# Crystals of space group Imm2: mean nearest-neighbour distance, electronic permittivity, band gap and density

The rows hold 9 crystals of space group Imm2. Their mean nearest-neighbour distance, electronic permittivity, band gap and density are calculated values, obtained with r2SCAN in the unnamed plane-wave code.

```json
[
  {"crystal": "Al2InAsP2", "mean nearest-neighbour distance (Å)": 2.427, "electronic relative permittivity": 8.411, "band gap (eV)": 1.69, "density (g/cm³)": 3.69},
  {"crystal": "Sc3AlGaN5", "mean nearest-neighbour distance (Å)": 2.131, "electronic relative permittivity": 7.997, "band gap (eV)": 1.23, "density (g/cm³)": 4.82},
  {"crystal": "Zn2BeTe3", "mean nearest-neighbour distance (Å)": 2.518, "electronic relative permittivity": 7.524, "band gap (eV)": 2.40, "density (g/cm³)": 5.46},
  {"crystal": "MgZn4S5", "mean nearest-neighbour distance (Å)": 2.345, "electronic relative permittivity": 5.051, "band gap (eV)": 2.90, "density (g/cm³)": 3.67},
  {"crystal": "LuYSc2O6", "mean nearest-neighbour distance (Å)": 2.100, "electronic relative permittivity": 4.346, "band gap (eV)": 4.02, "density (g/cm³)": 6.03},
  {"crystal": "Ca3MgSe4", "mean nearest-neighbour distance (Å)": 2.785, "electronic relative permittivity": 4.249, "band gap (eV)": 2.60, "density (g/cm³)": 3.18},
  {"crystal": "MgZn4O5", "mean nearest-neighbour distance (Å)": 1.967, "electronic relative permittivity": 3.974, "band gap (eV)": 1.56, "density (g/cm³)": 5.15},
  {"crystal": "ZnSiO3", "mean nearest-neighbour distance (Å)": 1.827, "electronic relative permittivity": 3.753, "band gap (eV)": 3.26, "density (g/cm³)": 5.40},
  {"crystal": "NaLiC2", "mean nearest-neighbour distance (Å)": 1.822, "electronic relative permittivity": 2.711, "band gap (eV)": 3.80, "density (g/cm³)": 1.48}
]
```

At the top for electronic permittivity stands Al2InAsP2, with 8.411. At the bottom stands NaLiC2, with 2.711. Sort the rows by mean nearest-neighbour distance, and the electronic permittivity mostly rises along with it. Ca3MgSe4 breaks the tendency. With 2.785 Å, its mean nearest-neighbour distance is larger than the 2.131 Å of Sc3AlGaN5. Its electronic permittivity of 4.249 is lower than the 7.997 of Sc3AlGaN5. Compare Sc3AlGaN5 (mean nearest-neighbour distance 2.131 Å, electronic permittivity 7.997) with LuYSc2O6 (mean nearest-neighbour distance 2.100 Å, electronic permittivity 4.346). The mean nearest-neighbour distance is nearly equal, the electronic permittivity is not. Averaged over the 3 crystals that contain oxygen, the electronic permittivity is 4.024. Over all other crystals it is 5.990.